Calculations with PET-OMat-S in UPET 0.3.1 gave the density, maximum zone-centre phonon frequency without LO shift, elastic constant C33 and elastic constant C11 shown below for 7 crystals that contain tin.

| crystal | density (g/cm³) | max. phonon at Γ, no LO shift (cm⁻¹) | C33 (GPa) | C11 (GPa) |
|---|---|---|---|---|
| TiSiSnC (P3m1) | 4.8 | 819.8 | 239.9 | 107 |
| ZrSi2SnC2 (P3m1) | 5.0 | 863.5 | 313.3 | 185 |
| CdMoSnO6 (P312) | 5.9 | 691.6 | 108.2 | 219 |
| La2Sn (P6_3/mmc) | 6.8 | 131.8 | 88.2 | 72 |
| GaCo3SnS2 (R-3m) | 6.8 | 439.4 | 210.3 | 207 |
| AgSn3 (I4/mmm) | 7.6 | 110.9 | 58.9 | 62 |
| Ni3Au5Sn8 (P-3m1) | 10.4 | 224.8 | 150.5 | 106 |

The density and the maximum zone-centre phonon frequency without LO shift tend to move in opposite directions. Where the density is higher, the maximum zone-centre phonon frequency without LO shift is mostly lower. The tendency does not hold for ZrSi2SnC2 and TiSiSnC. Although ZrSi2SnC2 has the higher density, 5.0 g/cm³ against 4.8 g/cm³, its maximum zone-centre phonon frequency without LO shift of 863.5 cm⁻¹ is higher than the 819.8 cm⁻¹ of TiSiSnC.

Whether all listed crystals can be made is not established by these calculations. Some are known only on paper.